## Computed Young's modulus, minimum optical phonon frequency and elastic constant C33 for crystals that contain zinc

For 8 crystals that contain zinc, the table lists Young's modulus, minimum optical phonon frequency and elastic constant C33. These are calculated values, obtained with MACE-MPA-0 in MACE 0.3.16.

```
crystal,structure,Young's modulus (GPa),min. optical phonon at Γ (cm⁻¹),C33 (GPa)
ZnHgS2,P-6m2,41.92,-187.01,53.67
ZnCdSn2Sb4,I-4,35.21,33.01,54.79
Zn4TeSeS2,P3m1,60.32,36.63,110.69
Zn5TeSeS3,R3m,63.83,32.62,114.45
ZrZn2In,P4/mmm,150.11,101.14,149.96
Zn3TeO6,R3,105.94,94.08,196.09
ZnGaIn3CdO8,R3m,131.36,78.78,213.13
Ti6ZnAlC2,P4/mmm,201.38,109.82,258.70
```

- The elastic constant C33 ranges from 53.67 GPa for ZnHgS2 up to 258.70 GPa for Ti6ZnAlC2.
- There is a general tendency for the elastic constant C33 to be higher where the Young's modulus is higher.
- ZnHgS2 goes against this: its Young's modulus is higher than that of ZnCdSn2Sb4 (41.92 GPa against 35.21 GPa), yet its elastic constant C33 is lower (53.67 GPa against 54.79 GPa).
- The 3 crystals that contain sulfur have a mean elastic constant C33 of 92.94 GPa, compared with 174.53 GPa for the rest.

Imaginary phonon frequencies are given as negative numbers in the table. A negative value therefore means the structure isn't stable in this form.